### Crystals that contain silver: densities of states near the Fermi level

Here you will find calculated values of the densities of states near the Fermi level for 14 crystals that contain silver. The calculations were done with optB88-vdW in CP2K. Before these calculations, all structures were relaxed with a different method, r2SCAN. Please keep in mind that the mean atomic mass follows from the formula alone and did not come out of the calculations.

| crystal | structure | DOS within 0.2 eV of the Fermi level (states/eV per atom) | mean atomic mass (u) |
|---|---|---|---|
| Al3Ag | Pmmm | 0.315 | 47.2 |
| Ag2HN | R3m | 0.181 | 57.7 |
| AgB | P6_3/mmc | 0.228 | 59.3 |
| LiAgAuSn | F-43m | 0.230 | 107.6 |
| ZnCuAgPt | Pmm2 | 0.294 | 108.0 |
| InAg | C2/m | 0.318 | 111.3 |
| In2Ag | P4/mmm | 0.358 | 112.5 |
| InAg7AuSn | Pm | 0.308 | 118.6 |
| AgAuPd4Sn4 | Pm | 0.341 | 120.5 |
| Y4InAgHg2 | R-3m | 1.072 | 122.4 |
| In2Ag2Au3Sn3 | Pm | 0.393 | 139.2 |
| CuAgPt2 | P4/mmm | 0.799 | 140.4 |
| AgW3 | Immm | 0.678 | 164.8 |
| AgPtBi2 | P-3m1 | 0.365 | 180.2 |

The mean atomic mass and the density of states near the Fermi level tend to go together in this table: a higher mean atomic mass usually comes with a higher density of states near the Fermi level. AgPtBi2 and Y4InAgHg2 go against this tendency. The mean atomic mass of AgPtBi2 (180.2 u) is higher than that of Y4InAgHg2 (122.4 u), yet its density of states near the Fermi level (0.365 states/eV per atom) is lower than the density of states near the Fermi level of Y4InAgHg2 (1.072 states/eV per atom). Of all crystals in the table, Y4InAgHg2 has the highest density of states near the Fermi level (1.072 states/eV per atom) and Ag2HN the lowest (0.181 states/eV per atom).